### The maximum atomic spin moments of crystals that contain fluorine

The table below lists the calculated maximum atomic spin moments of 8 crystals that contain fluorine, obtained with PBEsol in GPAW. All calculations start from structures that had already been relaxed with LDA. Unlike the other columns, the mean atomic mass comes from the formula alone rather than from the calculations.

```
crystal	structure	max. spin moment of an atom (μB)	mean atomic mass (u)
LiFeF3	Cmc2_1	3.5	23.96
VOF	R-3	1.8	28.65
VOF	P2_1/c	1.9	28.65
VOF	R-3m	1.9	28.65
VOF	Pnma	1.8	28.65
CuRhF8	Imm2	1.0	31.84
TiClF	P6_3/mmc	0.6	34.10
Cs2TlNiF6	Fm-3m	1.0	64.29
```

Among these crystals, LiFeF3 has the largest maximum atomic spin moment at 3.5 μB, while TiClF has the smallest at 0.6 μB. The mean atomic mass and the maximum atomic spin moment tend to run counter to each other, with a higher mean atomic mass generally accompanied by a smaller maximum atomic spin moment. Not every crystal follows this pattern. Compare Cs2TlNiF6 and TiClF, whose mean atomic mass values are 64.29 u and 34.10 u, respectively. Although the mean atomic mass of Cs2TlNiF6 is higher, its maximum atomic spin moment (1.0 μB) is larger than that of TiClF (0.6 μB).